**Computed effective hole mass and band gap of crystals that contain arsenic**

For 11 crystals that contain arsenic, the following table gives the effective hole mass and band gap. These values come from calculations with TASK, carried out in VASP. Before these calculations, the crystal structures had been relaxed with a different method, namely HSE06. Mean atomic mass is included for comparison, but it comes from the formula and not from the calculations.

| crystal | structure | hole mass (mₑ) | band gap (eV) | mean atomic mass (u) |
|---|---|---|---|---|
| InAsO3 | R3m | 2.34 | 4.183 | 47.5 |
| GaAs | wurtzite | 0.18 | 1.508 | 72.3 |
| BeCdSi2As4 | I-4 | 0.25 | 1.938 | 59.7 |
| ZnCdSi2As4 | I-4 | 0.25 | 1.955 | 66.7 |
| Al2CuAsS2 | I-4m2 | 0.79 | 2.064 | 42.8 |
| ZnAlGaSiAs4 | I-4 | 0.27 | 2.210 | 61.2 |
| ZnAl2SiAs4 | I-42m | 0.32 | 2.241 | 55.9 |
| Na3AsSe4 | I-43m | 0.86 | 1.571 | 57.5 |
| ZnGa2SiAs4 | I-42m | 0.23 | 1.703 | 66.6 |
| GaAsO3 | R3m | 1.65 | 4.320 | 38.5 |
| Ga2BAs2P | Imm2 | 0.20 | 0.859 | 55.2 |

A general trend links the two properties, in that a larger effective hole mass usually comes with a larger band gap. Na3AsSe4 and ZnCdSi2As4 run against this tendency. Na3AsSe4 has the larger effective hole mass (0.86 mₑ against 0.25 mₑ), while its band gap of 1.571 eV is smaller than the 1.955 eV of ZnCdSi2As4.